Formation energy, density and maximum zone-centre phonon frequency without LO shift for crystals that contain germanium

We calculated the formation energy, density and maximum zone-centre phonon frequency without LO shift of 10 crystals that contain germanium. The method was MACE-MPA-0, and the program was MACE 0.3.16. The results are in the table. Unlike the other columns, the mean atomic mass was not computed. It was derived from the formula.

\begin{tabular}{lrrrr}
\hline
crystal & mean atomic mass (u) & formation energy (eV/atom) & density (g/cm³) & max. phonon at Γ, no LO shift (cm⁻¹) \\
\hline
ZrSi2GeO8 (P3m1) & 29.0 & -2.68 & 2.24 & 1127.64 \\
Si3Ge4Sn (P-43m) & 61.7 & 0.07 & 4.41 & 299.64 \\
Si4Ge2SnC3 (P3m1) & 41.2 & 0.05 & 4.61 & 797.79 \\
Nb2GeO6 (R3) & 39.4 & -2.39 & 4.64 & 902.00 \\
SiGe5Sb8 (Pm) & 97.5 & 0.27 & 5.04 & 294.17 \\
SiGeSn2Se8 (Cmm2) & 80.8 & -0.07 & 5.21 & 256.78 \\
ScTaGe2O6 (Amm2) & 46.7 & -2.41 & 5.59 & 668.37 \\
GeSn5O6 (Cm) & 63.5 & -1.37 & 5.65 & 429.38 \\
Al2Ni7Ge2 (P-6m2) & 55.5 & -0.36 & 7.38 & 374.71 \\
Hf5GeN8 (F-43m) & 76.9 & -1.41 & 10.03 & 780.28 \\
\hline
\end{tabular}

ZrSi2GeO8 had the highest maximum zone-centre phonon frequency without LO shift in the table, 1127.64 cm⁻¹. SiGeSn2Se8 had the lowest, 256.78 cm⁻¹. We saw a tendency in the table. Where the mean atomic mass was higher, the maximum zone-centre phonon frequency without LO shift was mostly lower. An exception appeared with Hf5GeN8. Its mean atomic mass of 76.9 u exceeded the 55.5 u of Al2Ni7Ge2. Its maximum zone-centre phonon frequency without LO shift of 780.28 cm⁻¹ was nonetheless higher than that of Al2Ni7Ge2, which was 374.71 cm⁻¹. The 4 crystals that contain oxygen had a mean maximum zone-centre phonon frequency without LO shift of 781.85 cm⁻¹. The others averaged 467.23 cm⁻¹.